Calculated mean nearest-neighbour distance, surface energy and density of states near the Fermi level of films that contain tungsten

For 9 films that contain tungsten, the mean nearest-neighbour distance, surface energy and density of states near the Fermi level were calculated in the unnamed code at the PBEsol level and are listed in the table.

| crystal | crystal structure | film | mean nearest-neighbour distance (Å) | surface energy (J/m²) | DOS within 0.2 eV of the Fermi level (states/eV per atom) |
|---|---|---|---|---|---|
| WMoSi2C4(11-20) | P3m1 | 6.2 Å | 1.87 | 2.28 | 0.327 |
| WN(11-20) | WC type | 9.9 Å | 2.13 | 2.05 | 0.454 |
| NbWO4(010) | Cmmm | 14.1 Å | 1.96 | 1.19 | 0.464 |
| Ta2WCN2(010) | Amm2 | 8.8 Å | 2.14 | 3.58 | 0.474 |
| TaWMoP3(11-20) | P3m1 | 4.8 Å | 2.42 | 2.49 | 0.486 |
| TaW6(010) | Fmmm | 11.2 Å | 2.70 | 3.47 | 0.670 |
| VW3(010) | Cmmm | 11.1 Å | 2.64 | 3.49 | 0.768 |
| TiW7(010) | Cmmm | 11.2 Å | 2.68 | 3.40 | 0.786 |
| W5Mo2(100) | Fmmm | 7.9 Å | 2.57 | 4.11 | 1.003 |

There is a general tendency for the density of states near the Fermi level to be higher in crystals where the mean nearest-neighbour distance is larger. Compare TaW6(010) and W5Mo2(100): the mean nearest-neighbour distance of TaW6(010) is larger (2.70 Å against 2.57 Å), while its density of states near the Fermi level of 0.670 states/eV per atom is lower than the 1.003 states/eV per atom of W5Mo2(100).